For 17 crystals that contain vanadium, the Debye temperature, density of states near the Fermi level and formation energy are given in the following table. The values were obtained from calculations with PBEsol in Quantum ESPRESSO 7.5.

| crystal | elastic Debye temperature (K) | DOS within 0.2 eV of the Fermi level (states/eV per atom) | formation energy (eV/atom) |
|---|---|---|---|
| VAl3 (I4/mmm) | 709.2 | 0.2 | -0.2881 |
| VH2 (fluorite) | 814.6 | 0.5 | -0.3258 |
| VMo3N4 (P-6m2) | 779.0 | 0.5 | -0.7696 |
| VRe (CsCl type) | 448.3 | 0.5 | -0.3554 |
| VW2N3 (R32) | 655.6 | 0.5 | -0.7481 |
| V2RuW (Heusler) | 455.4 | 0.5 | -0.2049 |
| VP (NiAs type) | 656.1 | 0.6 | -0.9241 |
| VAl (Cmmm) | 583.2 | 0.6 | -0.2163 |
| TiVGe2 (Pmmm) | 407.2 | 0.7 | -0.3504 |
| ZrV2Co2 (I4/mmm) | 346.0 | 0.8 | 0.0634 |
| VNi2 (Immm) | 512.2 | 0.8 | -0.2598 |
| VCr (CsCl type) | 427.3 | 0.9 | -0.0862 |
| VPd (P4/mmm) | 467.4 | 0.9 | -0.2225 |
| VNiAs (half-Heusler) | 333.7 | 0.9 | -0.1888 |
| VNiSi (half-Heusler) | 524.5 | 1.3 | -0.3527 |
| V3Au (Pm-3n) | 374.1 | 1.8 | -0.0836 |
| ZrV2 (cubic Laves) | 192.2 | 1.9 | 0.0423 |

Of all crystals in the table, VH2 has the highest Debye temperature, 814.6 K, while ZrV2 has the lowest Debye temperature, 192.2 K. When the crystals are compared in pairs, the one with the higher formation energy usually has the lower Debye temperature. An exception to this tendency is formed by VAl and VRe. The formation energy of VAl is higher (-0.2163 eV/atom against -0.3554 eV/atom), yet its Debye temperature (583.2 K) is higher than that of VRe (448.3 K).